Calculated electron affinity, ionisation energy and minimum direct gap of films with (010) faces that contain oxygen

The table lists electron affinity, ionisation energy and minimum direct gap for 6 films with (010) faces that contain oxygen, calculated with WC in GPAW 26.7.0. Structures were relaxed beforehand with PBEsol.

```
crystal         crystal structure    film  electron affinity (eV)  ionisation energy (eV)  minimum direct gap (eV)
NaLiAl2O4(010)               C2/m   7.1 Å                    2.11                    5.29                     3.18
TiO2(010)                    Pbca   9.2 Å                    5.46                    7.94                     2.49
HfO2(010)                  P2_1/c  10.3 Å                    1.70                    3.62                     1.92
Ta2O5(010)                   Cmmm  13.0 Å                    4.97                    5.67                     1.68
Zn3CdO4(010)                   Cm   8.3 Å                    4.95                    5.94                     0.99
GeSnO4(010)                  Cmmm  13.1 Å                    6.54                    7.39                     0.88
```

Sorting by electron affinity roughly sorts by ionisation energy as well, with higher ionisation energies mostly among crystals of larger electron affinity. An exception: Ta2O5(010) has a larger electron affinity than Zn3CdO4(010) (4.97 eV against 4.95 eV), yet its ionisation energy is lower (5.67 eV against 5.94 eV). The highest ionisation energy belongs to TiO2(010), at 7.94 eV, and the lowest ionisation energy to HfO2(010), at 3.62 eV.